# Calculated maximum shift of a host atom and defect formation energy for phosphorus interstitials in crystals that contain phosphorus

Here we collect 9 phosphorus interstitials in crystals that contain phosphorus and list their maximum shift of a host atom and defect formation energy. All values were calculated with PET-MAD-S 1.6, using UPET.

```
crystal,crystal structure,defect,max. shift of a host atom (Å),defect formation energy (eV)
NbPS,Immm,"P interstitial, cell of 31 atoms",1.31,4.3
In3AsP2,P-3m1,"P interstitial, cell of 25 atoms",1.10,1.0
Ga2PN,R3m,"P interstitial, cell of 29 atoms",1.00,1.8
InP,I-4m2,"P interstitial, −1.5% biaxial strain in the (001) plane, cell of 33 atoms",1.00,2.9
Al5GaP6,Pm,"P interstitial, cell of 25 atoms",0.97,3.7
SnP3,R-3m,"P interstitial, cell of 33 atoms",0.65,2.3
WP,WC type,"P interstitial, cell of 37 atoms",0.35,5.4
TaNbP2,Pc,"P interstitial, cell of 33 atoms",0.34,3.6
Hf3Si3P8,Imm2,"P interstitial, cell of 29 atoms",0.25,1.4
```

Of all the crystals listed, the P interstitial in WP has the highest defect formation energy (5.4 eV) and the P interstitial in In3AsP2 the lowest (1.0 eV). If you look for a link between maximum shift of a host atom and defect formation energy in these data, you will not find a clear one. We consider only neutral defects, with energies given for exchange of atoms with the pure elements.